## Computed minimum direct gap, formation energy and volume per atom for crystals of space group Pmm2 that contain oxygen

Table 1 lists the minimum direct gap, formation energy and volume per atom of 13 crystals of space group Pmm2 that contain oxygen. I calculated all values with r2SCAN in the unnamed code. The present results do not establish that every crystal considered here can be synthesized. Some of them are known only from calculations.

| crystal | minimum direct gap (eV) | formation energy (eV/atom) | volume per atom (Å³) |
|---|---|---|---|
| ZrSn2Pb3O9 | 2.73 | −1.95 | 14.0 |
| SrSn2PbO6 | 2.95 | −2.01 | 13.6 |
| RbScSeO | 0.95 | −2.13 | 26.8 |
| RbYSeO | 1.20 | −2.19 | 30.3 |
| RbLaSeO | 1.49 | −2.21 | 32.2 |
| ZrHfGe2O6 | 2.19 | −2.40 | 13.9 |
| Ta2NbPO10 | 1.16 | −2.54 | 11.4 |
| ScTaPb2O6 | 3.27 | −2.58 | 13.8 |
| ZrTi2Pb3O9 | 2.66 | −2.59 | 13.6 |
| MgTi2PbO6 | 3.31 | −2.77 | 12.9 |
| SrCaTiSnO6 | 3.84 | −2.91 | 12.6 |
| SrTi2PbO6 | 2.62 | −3.00 | 12.4 |
| ZrHf2GeO8 | 1.60 | −3.10 | 10.9 |

I observe a general tendency for the formation energy to be higher in crystals whose volume per atom is larger, with some exceptions. This does not hold for RbLaSeO and ZrSn2Pb3O9. Although RbLaSeO has the larger volume per atom (32.2 Å³ against 14.0 Å³), its formation energy (−2.21 eV/atom) is lower than that of ZrSn2Pb3O9 (−1.95 eV/atom). With volumes per atom of 13.6 Å³ and 13.8 Å³, SrSn2PbO6 and ScTaPb2O6 are almost alike in this respect. Their formation energies, however, are distinctly different: −2.01 eV/atom and −2.58 eV/atom.